## Computed values for point defects in crystals that contain silicon: defect formation energy and maximum shift of a host atom

Calculations with SevenNet-l3i5, performed in SevenNet 0.13.0, provide the defect formation energy and maximum shift of a host atom of 9 point defects in crystals that contain silicon, which are shown in the table.

```
crystal    crystal structure                                             defect  defect formation energy (eV)  max. shift of a host atom (Å)
ScAuSi                 P-6m2  Au-on-Sc antisite (site 2 of 2), cell of 24 atoms                         2.168                            0.0
Zr3Ti2Si3           P6_3/mcm                  Si interstitial, cell of 33 atoms                         0.361                            0.1
HfCoNiSi2              I-4m2                Si-on-Co antisite, cell of 25 atoms                         1.564                            0.1
OsSi                   P2_13                Si-on-Os antisite, cell of 32 atoms                         1.212                            0.2
Pt6SiGe2               P-62m                Pt-on-Ge antisite, cell of 27 atoms                         0.939                            0.4
Si3GeO8                 P2/m                   O interstitial, cell of 49 atoms                         4.105                            0.4
LaIrSi3                 I4mm                   O interstitial, cell of 26 atoms                        −2.292                            0.4
Si7Ge3                   R3m                   F interstitial, cell of 31 atoms                        −1.246                            1.1
Si5Ge3                  P3m1                  Ge interstitial, cell of 33 atoms                         2.016                            2.5
```

No clear connection between the maximum shift of a host atom and the defect formation energy can be seen among these crystals. Averaged over the 4 crystals that contain germanium, the maximum shift of a host atom is 1.1 Å. For the remaining crystals the mean is 0.2 Å. All defects considered here are neutral. Their energies are given for atoms exchanged with the pure elements.